## Volume per atom and Fermi velocity calculated for crystals that contain platinum

Calculated values of volume per atom and Fermi velocity are given below for 13 crystals that contain platinum. All were obtained with RPBE using SIESTA. With RPBE, volumes usually come out slightly larger than measured, so that densities are slightly too low.

\begin{tabular}{lrr}
\hline
crystal & volume per atom (Å³) & mean Fermi velocity (×10⁵ m/s) \\
\hline
TiNi2Pt (Heusler) & 13.5 & 2.60 \\
NiPtRu2 (P4/mmm) & 13.9 & 2.83 \\
Pt2O (CdI2 type) & 14.0 & 2.80 \\
CoPt (CsCl type) & 14.2 & 2.38 \\
FePt (CsCl type) & 14.7 & 3.04 \\
PtRh (R-3m) & 15.1 & 3.94 \\
TiCuPtW (P4mm) & 15.3 & 1.89 \\
Pt3W (I4/mmm) & 15.7 & 4.10 \\
PdPt3 (Cu3Au type) & 15.8 & 2.97 \\
TiTaPtRu (Pmmm) & 16.1 & 4.07 \\
Pt2Si (I4/mmm) & 16.1 & 10.60 \\
Al2Pt (antifluorite) & 18.0 & 9.82 \\
Ga2Pt (antifluorite) & 18.7 & 9.48 \\
\hline
\end{tabular}

Of all entries, the volume per atom is largest for Ga2Pt (18.7 Å³) and smallest for TiNi2Pt (13.5 Å³). Where the volume per atom is larger, the Fermi velocity is, as a rule, higher too. An exception is formed by TiCuPtW and NiPtRu2: the volume per atom of TiCuPtW (15.3 Å³) is larger than that of NiPtRu2 (13.9 Å³), yet its Fermi velocity (1.89 ×10⁵ m/s) is lower than that of NiPtRu2 (2.83 ×10⁵ m/s). The tendency is likewise not followed by PdPt3 and PtRh. The larger volume per atom is found for PdPt3 (15.8 Å³, compared with 15.1 Å³ for PtRh), while the Fermi velocity of PdPt3, 2.97 ×10⁵ m/s, is lower than that of PtRh, 3.94 ×10⁵ m/s.